For this table we calculated the volume per atom, effective electron mass and band gap of 9 crystals that contain aluminium, using revPBE as implemented in GPAW. The mean atomic mass is not a calculated result. It follows directly from the formula.

```json
[
  {"crystal": "Al3GaSbAs3", "structure": "R3m", "volume per atom (Å³)": 25.661, "electron mass (mₑ)": 0.075, "mean atomic mass (u)": 62, "band gap (eV)": 0.609},
  {"crystal": "Al3GaSb3As", "structure": "R3m", "volume per atom (Å³)": 28.923, "electron mass (mₑ)": 0.123, "mean atomic mass (u)": 74, "band gap (eV)": 0.339},
  {"crystal": "GaAlP2", "structure": "P3m1", "volume per atom (Å³)": 21.456, "electron mass (mₑ)": 0.151, "mean atomic mass (u)": 40, "band gap (eV)": 1.520},
  {"crystal": "LaAl2BiO6", "structure": "R32", "volume per atom (Å³)": 11.387, "electron mass (mₑ)": 0.343, "mean atomic mass (u)": 50, "band gap (eV)": 2.616},
  {"crystal": "HfAl2PbO6", "structure": "P4/mmm", "volume per atom (Å³)": 10.657, "electron mass (mₑ)": 0.509, "mean atomic mass (u)": 54, "band gap (eV)": 2.207},
  {"crystal": "ScAlGaN3", "structure": "Imm2", "volume per atom (Å³)": 10.145, "electron mass (mₑ)": 0.510, "mean atomic mass (u)": 31, "band gap (eV)": 1.706},
  {"crystal": "BaHfAl2O6", "structure": "P4/mmm", "volume per atom (Å³)": 10.973, "electron mass (mₑ)": 0.575, "mean atomic mass (u)": 47, "band gap (eV)": 2.071},
  {"crystal": "CaHfAl2O6", "structure": "P4/mmm", "volume per atom (Å³)": 10.217, "electron mass (mₑ)": 0.613, "mean atomic mass (u)": 37, "band gap (eV)": 2.200},
  {"crystal": "LaYAl2O6", "structure": "R32", "volume per atom (Å³)": 11.046, "electron mass (mₑ)": 1.444, "mean atomic mass (u)": 38, "band gap (eV)": 4.613}
]
```

At the upper end of the band gap range is LaYAl2O6, with 4.613 eV. At the lower end is Al3GaSb3As, with 0.339 eV. There is a general trend in the table for the band gap to be larger where the effective electron mass is larger. An example that goes the other way: the effective electron mass of BaHfAl2O6 (0.575 mₑ) is larger than that of LaAl2BiO6 (0.343 mₑ), and still BaHfAl2O6 has a smaller band gap, 2.071 eV compared with 2.616 eV. The mean band gap is 2.741 eV for the 5 crystals that contain oxygen and 1.044 eV for all the others.

Measured band gaps are usually larger than those calculated with revPBE.